Longitudinal speed of sound, transverse speed of sound and shear modulus of crystals that contain copper

Here we look at 13 crystals that contain copper. Their longitudinal speed of sound, transverse speed of sound and shear modulus were calculated in UPET with PET-OMat-S, and the table below shows the results.

| crystal | longitudinal speed of sound (km/s) | transverse speed of sound (km/s) | shear modulus (GPa) |
|---|---|---|---|
| MgCuO2 (Amm2) | 6.6 | 3.5 | 54.05 |
| Ni6Cu2C (Fm-3m) | 5.8 | 2.9 | 72.36 |
| Al4NiCu2Ag (Pmmm) | 5.2 | 2.3 | 33.36 |
| CdCuO2 (P4/mmm) | 5.0 | 2.1 | 31.07 |
| CuAg2Ru (P3m1) | 4.4 | 2.1 | 47.11 |
| AlCu12Sn3 (P-6m2) | 4.4 | 2.2 | 42.25 |
| Mg3Cu3As4 (P-43m) | 4.3 | 1.9 | 16.90 |
| FeCuSbAs (P3m1) | 4.1 | 1.9 | 27.77 |
| GdAlCu (P6_3/mmc) | 4.0 | 2.2 | 31.73 |
| BaCuGe3 (I4mm) | 3.9 | 2.1 | 28.27 |
| Co2CuAg3Sn2 (P-4m2) | 3.7 | 1.6 | 24.46 |
| InCu2Sn (P-6m2) | 3.6 | 1.6 | 20.91 |
| In2CuAuSn6 (C2) | 2.9 | 1.3 | 13.29 |

- As for the longitudinal speed of sound, the two ends of the range are marked by MgCuO2 with 6.6 km/s and by In2CuAuSn6 with 2.9 km/s.
- On the whole, the longitudinal speed of sound rises along with the transverse speed of sound: where the transverse speed of sound is higher, the longitudinal speed of sound is usually higher too.
- Not every pair follows the trend. Compare GdAlCu and CdCuO2: the transverse speed of sound is 2.2 km/s for GdAlCu and 2.1 km/s for CdCuO2, while the longitudinal speed of sound is 4.0 km/s and 5.0 km/s, so here the longitudinal speed of sound is lower for the crystal whose transverse speed of sound is higher.
- The 4 crystals that contain tin have a mean longitudinal speed of sound of 3.7 km/s, while the others average 4.8 km/s.

The calculations cannot tell us whether each of these crystals can be made, and a few of them exist only on paper.